Calculated substitution energy, distance to the site's neighbours and change in volume per atom of point defects in crystals that contain calcium

Listed below are the substitution energy, distance to the site's neighbours and change in volume per atom of 16 point defects in crystals that contain calcium. All values were calculated with PBE in the unnamed code.

| crystal | crystal structure | defect | substitution energy (eV) | mean distance to neighbours (Å) | change in volume (%) |
|---|---|---|---|---|---|
| CaCoAgAs2 | I-4m2 | Pd-doped, cell of 30 atoms | -1.283 | 2.73 | 0.999 |
| Ca2In2O5 | Ima2 | Ge-doped, cell of 36 atoms | 0.149 | 1.82 | -0.382 |
| CaSi2 | R-3m | La-doped, cell of 24 atoms | -0.301 | 3.11 | 0.427 |
| SrCaTi2O6 | I-42m | Na-doped, cell of 40 atoms | 4.453 | 2.78 | -0.463 |
| Ca4P2O | I4/mmm | Cl-doped, cell of 35 atoms | 5.004 | 2.54 | 4.753 |
| CaHgGeSe3 | P-6 | Al-doped, cell of 36 atoms | -1.190 | 2.31 | -1.958 |
| CaSiGe | R3m | As-doped, cell of 36 atoms | -0.220 | 2.58 | 0.153 |
| CsCaCl3 | Cmmm | Bi-doped, −1.5% biaxial strain in the (110) plane, cell of 30 atoms | 6.043 | 2.88 | 3.120 |
| KCaCO3F | P-6m2 | Rb-doped, cell of 28 atoms | 0.154 | 2.92 | 1.169 |
| BaCaSb4 | Pm | Cd-doped, cell of 24 atoms | 0.160 | 2.95 | -0.266 |
| Ca3TiBi2C | P-6m2 | Ge-doped, cell of 28 atoms | 0.387 | 3.46 | -1.491 |
| SrCa2Cu3O6 | Cmmm | F-doped, cell of 24 atoms | -1.389 | 2.11 | 1.278 |
| BaSrCa2N2Cl2 | R3m | Te-doped, cell of 32 atoms | 2.956 | 3.13 | 2.367 |
| BaCa3Zn2N4 | Amm2 | C-doped, cell of 30 atoms | 2.697 | 1.87 | 0.314 |
| CaZn2Sb2 | P-3m1 | Al-doped, cell of 30 atoms | 0.443 | 2.72 | 0.416 |
| CaTe | rock salt | Br-doped, cell of 32 atoms | 0.293 | 3.25 | -1.029 |

Bi-doped CsCaCl3 has the highest substitution energy in the table (6.043 eV), and F-doped SrCa2Cu3O6 has the lowest substitution energy (-1.389 eV). No clear relation between substitution energy and change in volume per atom appears in these data.

The defects are neutral, and their energies refer to atoms exchanged with the pure elements.